## Exercise: comparing formation energy and volume per atom across crystals of space group P4/mmm that contain oxygen

For this exercise, 14 crystals of space group P4/mmm that contain oxygen were calculated with PBEsol in VASP, and the table gives their formation energy and volume per atom. No calculation is needed for the mean atomic mass, which is determined by the formula alone.

| crystal | mean atomic mass (u) | formation energy (eV/atom) | volume per atom (Å³) |
|---|---|---|---|
| Rb2Sn2O5 | 54.3 | -1.551 | 16.22 |
| CaCuO2 | 33.9 | -1.879 | 11.53 |
| BaSr2Ru3O9 | 50.7 | -1.872 | 12.20 |
| La2ZnSiO6 | 46.7 | -2.862 | 11.15 |
| BaZr2SnO6 | 53.4 | -2.905 | 14.41 |
| CaSc2ZrO6 | 31.7 | -2.925 | 12.29 |
| ScAlGa2O6 | 30.7 | -1.572 | 11.39 |
| Ba4HfSnPb2O12 | 72.6 | -2.337 | 14.96 |
| ZrTiCd2O6 | 46.0 | -2.153 | 12.59 |
| Ba2LaVCu2O8 | 51.4 | -2.350 | 12.60 |
| CrW3O12 | 49.7 | -1.934 | 13.32 |
| Sr3Zr2SnO9 | 47.2 | -3.018 | 13.90 |
| CrWO6 | 41.5 | -1.701 | 12.79 |
| BaSr2Ti3O9 | 40.0 | -3.275 | 12.06 |

If we order the crystals by mean atomic mass, the volume per atom mostly increases along the list as well. Not every pair follows this. Although La2ZnSiO6 has a higher mean atomic mass than CaSc2ZrO6 (46.7 u against 31.7 u), its volume per atom is smaller (11.15 Å³ against 12.29 Å³). The volume per atom ranges from 11.15 Å³ for La2ZnSiO6 up to 16.22 Å³ for Rb2Sn2O5.